The following table presents the distance to the site's neighbours and change in volume per atom of 10 point defects in crystals that contain selenium, as calculated with CHGNet 0.3.0+D3(BJ) using the chgnet package.

```
crystal     crystal structure                                          defect  mean distance to neighbours (Å)  change in volume (%)
W3MoSeS7                 P3m1                                        14.3% Sb                            2.792                  2.20
MoSeS                     R3m  25% Cl, −3% biaxial strain in the (0001) plane                            2.479                  1.33
ZrHfSe2S2                P3m1                      As-doped, cell of 24 atoms                            2.576                  0.90
Hg6TeSe3S2               P3m1                      Br-doped, cell of 48 atoms                            2.881                  0.76
WMoSeS3                  P3m1                                        8.33% Cl                            2.492                  0.50
Mo2TeSe3                 P3m1                       W-doped, cell of 24 atoms                            2.542                  0.27
ZrHfSeS3                 P3m1                      Cl-doped, cell of 24 atoms                            2.648                  0.02
Ga2SeS                   P3m1                                        4.17% Zn                            2.429                 -0.05
Hg3AsSe4I              P6_3mc                       P-doped, cell of 36 atoms                            2.428                 -0.71
Mo2SeS3                  Imm2                      Fe-doped, cell of 24 atoms                            2.406                 -0.75
```

The table shows a tendency for the distance to the site's neighbours to increase along with the change in volume per atom, such that crystals with a larger change in volume per atom mostly have a larger distance to the site's neighbours. A counterexample is provided by MoSeS with 25% Cl and Cl-doped ZrHfSeS3. With a change in volume per atom of 1.33 %, MoSeS with 25% Cl exceeds the 0.02 % of Cl-doped ZrHfSeS3 in this respect, yet its distance to the site's neighbours is smaller: 2.479 Å, as opposed to 2.648 Å for Cl-doped ZrHfSeS3. The values of the distance to the site's neighbours span the interval between 2.406 Å, found for Fe-doped Mo2SeS3, and 2.881 Å, found for Br-doped Hg6TeSe3S2.